Crystals that contain gallium, with minimum optical phonon frequency and density

Here are 13 crystals that contain gallium. The minimum optical phonon frequency and density in each row come from PBE calculations run in the unnamed plane-wave code.

| crystal | structure | min. optical phonon at Γ (cm⁻¹) | density (g/cm³) |
|---|---|---|---|
| GaFe3 | Cu3Au type | 185.18 | 8.06 |
| GaInCu2O4 | P-6m2 | 27.17 | 6.09 |
| GaInAsN | I2_12_12_1 | 76.65 | 5.85 |
| GaInTe2 | I222 | -53.27 | 5.84 |
| GaIn4As5 | Imm2 | 44.58 | 5.29 |
| GaIn3As4 | Cm | 40.03 | 5.28 |
| Y2Sc3GaN6 | C2/m | -64.27 | 5.22 |
| ScAlGaN3 | C2/c | 130.09 | 5.09 |
| Ga3As2P | P3m1 | 56.61 | 4.75 |
| Sc2GaN3 | P3m1 | 73.84 | 4.12 |
| Al4GaAs4P | R3m | 49.58 | 3.67 |
| SrAl2GaSi | P-3m1 | 58.37 | 3.38 |
| K2NaGaAs2 | Ibam | 69.48 | 3.13 |

Knowing the density of a crystal in this table tells us little about its minimum optical phonon frequency. The density ranges from 3.13 g/cm³ for K2NaGaAs2 up to 8.06 g/cm³ for GaFe3.

PBE tends to give slightly larger volumes than measured. The densities are then slightly too low. Read a minus sign in the frequency column as an imaginary frequency. That tells us the structure, as set up, is not stable.